Crystals of space group P321: mean nearest-neighbour distance and density

The following table gives the mean nearest-neighbour distance and density of 15 crystals of space group P321. The values are results of PBEsol calculations carried out in VASP. The mean atomic mass is fixed by the composition and is not an outcome of the calculations.

```
crystal,mean atomic mass (u),mean nearest-neighbour distance (Å),density (g/cm³)
Rb3Sb2Cl9,58.5,2.7566,3.040
K3Sb2Cl9,48.6,2.7128,2.518
Ta5NbCo2S12,75.0,2.3332,7.789
Ta3Nb3Co2S12,66.2,2.3321,6.881
Ta5NbMn2S12,74.6,2.3251,7.750
Zr3Hf3C4N2,73.8,2.2887,10.059
HfSnO2,82.3,2.0911,8.643
Ta3NbV2N6,68.5,2.0469,10.782
Mg4Ta2O9,40.2,1.9290,5.962
Ba3TaGa3Si2O14,47.1,1.8622,5.486
Ba3NbGa3Si2O14,43.2,1.8615,5.042
HfTiO4,48.4,1.8568,3.104
Ba3VGa3Si2O14,41.4,1.8521,4.982
TiGeO4,30.7,1.7685,2.632
ZrSiO4,30.6,1.7573,2.491
```

The mean atomic mass and the density broadly go together: crystals whose mean atomic mass is higher mostly have a higher density. An exception is Rb3Sb2Cl9: its mean atomic mass is higher than that of Mg4Ta2O9 (58.5 u against 40.2 u), yet its density is lower (3.040 g/cm³ against 5.962 g/cm³). Rb3Sb2Cl9 has heavier atoms than Mg4Ta2O9, yet it is less dense. The reason is that each atom occupies more space, 32.0 Å³ as opposed to 11.2 Å³. The 5 crystals that contain niobium have a mean density of 7.649 g/cm³, the remainder one of 4.892 g/cm³. The density ranges from 2.491 g/cm³ for ZrSiO4 to 10.782 g/cm³ for Ta3NbV2N6. Each step down the group gives a higher value of density: Ba3VGa3Si2O14 4.982 g/cm³, Ba3NbGa3Si2O14 5.042 g/cm³, Ba3TaGa3Si2O14 5.486 g/cm³.